Below are 18 crystals of the Cu3Au type, each with its maximum zone-centre phonon frequency without LO shift, density and lattice parameter a as calculated with LDA in VASP 6.6.1.

| crystal | max. phonon at Γ, no LO shift (cm⁻¹) | density (g/cm³) | a (Å) |
|---|---|---|---|
| Hg3Sb | 97.0 | 13.07 | 4.5136 |
| YPb3 | 127.6 | 10.94 | 4.7593 |
| Ag3Bi | 133.4 | 11.63 | 4.2365 |
| InAu3 | 143.6 | 16.71 | 4.1236 |
| LuIn3 | 147.9 | 9.66 | 4.4697 |
| LaIn3 | 150.1 | 7.95 | 4.6560 |
| InAg3 | 166.3 | 10.64 | 4.0903 |
| MgIn3 | 167.9 | 6.67 | 4.5103 |
| InPt3 | 191.4 | 18.54 | 3.9729 |
| Pd3Pb | 193.0 | 13.60 | 4.0025 |
| Ru3Ge | 217.5 | 11.64 | 3.7706 |
| NbRh3 | 221.2 | 11.87 | 3.8303 |
| LiIn3 | 224.5 | 6.77 | 4.4167 |
| Ni3Au | 265.4 | 13.20 | 3.6068 |
| Fe3Au | 274.0 | 12.34 | 3.6605 |
| YAl3 | 301.8 | 3.84 | 4.1897 |
| Ni3Ge | 305.4 | 9.65 | 3.4974 |
| Al3Rh | 373.1 | 5.48 | 3.8186 |

Crystals with a larger lattice parameter a mostly have a lower maximum zone-centre phonon frequency without LO shift. YAl3 and Ru3Ge go against this. YAl3 has the larger lattice parameter a, 4.1897 Å to 3.7706 Å, while its maximum zone-centre phonon frequency without LO shift of 301.8 cm⁻¹ is higher than the 217.5 cm⁻¹ of Ru3Ge. The lattice parameter a ranges from 3.4974 Å for Ni3Ge up to 4.7593 Å for YPb3.